### Densities of states near the Fermi level of crystals that contain tungsten

The table below lists the densities of states near the Fermi level of 10 crystals that contain tungsten, calculated with PBE in VASP. Structural relaxation had been done separately, with PBE+D3(BJ). Unlike the other columns, the mean atomic mass came directly from the composition.

| crystal | structure | mean atomic mass (u) | DOS within 0.2 eV of the Fermi level (states/eV per atom) |
|---|---|---|---|
| NbWO4 | Cm | 57 | 0.334 |
| NbWS4 | P-6m2 | 67 | 0.421 |
| VWSeS3 | P3m1 | 68 | 0.343 |
| NbW2S6 | Cm | 73 | 0.327 |
| TaWSe2S2 | P-6m2 | 98 | 0.439 |
| TaWSe2S2 | Pm | 98 | 0.458 |
| ReWSe2S2 | P3m1 | 99 | 0.491 |
| NbWSe4 | P-6m2 | 99 | 0.462 |
| WTeC | Cmc2_1 | 108 | 0.488 |
| ReWSe4 | P-6m2 | 114 | 0.562 |

In most cases, the crystals with the higher density of states near the Fermi level also showed the higher mean atomic mass. NbWS4 and NbW2S6 went against this trend. NbWS4 had the higher density of states near the Fermi level of the two (0.421 states/eV per atom against 0.327 states/eV per atom), yet its mean atomic mass was lower: 67 u against 73 u. ReWSe4 came out with the highest density of states near the Fermi level, 0.562 states/eV per atom. At the other end, NbW2S6 gave 0.327 states/eV per atom.